Results for crystals that contain aluminium: maximum zone-centre phonon frequency without LO shift, minimum optical phonon frequency and transverse speed of sound

For 9 crystals that contain aluminium, the maximum zone-centre phonon frequency without LO shift, minimum optical phonon frequency and transverse speed of sound were calculated with SevenNet-l3i5 in SevenNet 0.13.0. The results are given in the following table.

| crystal | max. phonon at Γ, no LO shift (cm⁻¹) | min. optical phonon at Γ (cm⁻¹) | transverse speed of sound (km/s) |
|---|---|---|---|
| Al4CoNiRh2 (I4mm) | 359 | 111.68 | 2.739 |
| Al4CoNi2Cu (Pmmm) | 350 | 85.08 | 2.746 |
| BaHfAl2O6 (P4/mmm) | 954 | -202.87 | 3.843 |
| YScAl4 (Pmma) | 373 | 109.23 | 3.316 |
| Lu2ScAlO6 (R3) | 627 | 118.42 | 3.230 |
| Lu2YAlN4 (R3m) | 636 | 81.28 | 3.242 |
| TiAlSb2 (P-4m2) | 250 | 47.60 | 1.471 |
| TaAlPb2O6 (Pmm2) | 703 | 20.70 | 3.163 |
| AlCoO3 (cubic perovskite) | 666 | -416.62 | 3.200 |

At 3.843 km/s, the transverse speed of sound of BaHfAl2O6 is the highest in this set. That of TiAlSb2, at 1.471 km/s, is the lowest. The data indicate that transverse speed of sound and maximum zone-centre phonon frequency without LO shift tend to increase together. A higher transverse speed of sound is mostly accompanied by a higher maximum zone-centre phonon frequency without LO shift. The tendency is not followed by YScAl4 and TaAlPb2O6. Here YScAl4 has the higher transverse speed of sound, 3.316 km/s compared with 3.163 km/s, while its maximum zone-centre phonon frequency without LO shift of 373 cm⁻¹ is lower than the value of 703 cm⁻¹ for TaAlPb2O6. For clarity, imaginary phonon frequencies are listed in the table as negative numbers. Any such entry indicates that the structure is unstable in this form.